Films that contain aluminium: calculated ionisation energy, electron affinity and band gap

We consider 12 films that contain aluminium. Their ionisation energy, electron affinity and band gap were calculated at the HSE06 level with VASP 6.6.1 and are listed in the table. The geometries were taken from a preceding relaxation with PBEsol.

```
crystal,crystal structure,film,ionisation energy (eV),electron affinity (eV),band gap (eV)
YAl2N3(110),Cmc2_1,15.0 Å,4.46,1.4,3.010
AlBP2(11-20),R3m,5.3 Å,4.81,3.7,1.073
ScAlN2(11-20),P3m1,5.0 Å,4.93,2.2,2.757
Al4BSb5(100),Imm2,8.4 Å,5.26,4.2,1.051
AlGaPN(11-20),P3m1,8.6 Å,5.40,3.5,1.933
Al5SbAs4(100),I-4m2,8.2 Å,5.45,4.0,1.415
ScAlInN3(001),–,"10 Å, Al at the surface",5.46,4.5,0.975
Al3Sb2As(11-20),P3m1,4.2 Å,5.74,3.5,2.231
Al5As4P(100),I-4m2,6.0 Å,5.85,5.0,0.878
Al4AsP3(010),Cm,9.8 Å,6.09,4.5,1.602
AlN(110),zinc blende,7.7 Å,6.34,2.8,3.549
LiAlH4(110),P-43m,11.3 Å,7.92,3.0,4.965
```

The values of the band gap span a range between Al5As4P(100), at 0.878 eV, and LiAlH4(110), at 4.965 eV. Crystals with a larger band gap tend to have a smaller electron affinity, although the trend is not strict. Al4AsP3(010) runs against this trend. Its band gap is larger than that of AlBP2(11-20) (1.602 eV against 1.073 eV), yet its electron affinity is larger (4.5 eV against 3.7 eV). A mean band gap of 1.371 eV is found for the 4 crystals that contain phosphorus, compared with 2.494 eV for the rest.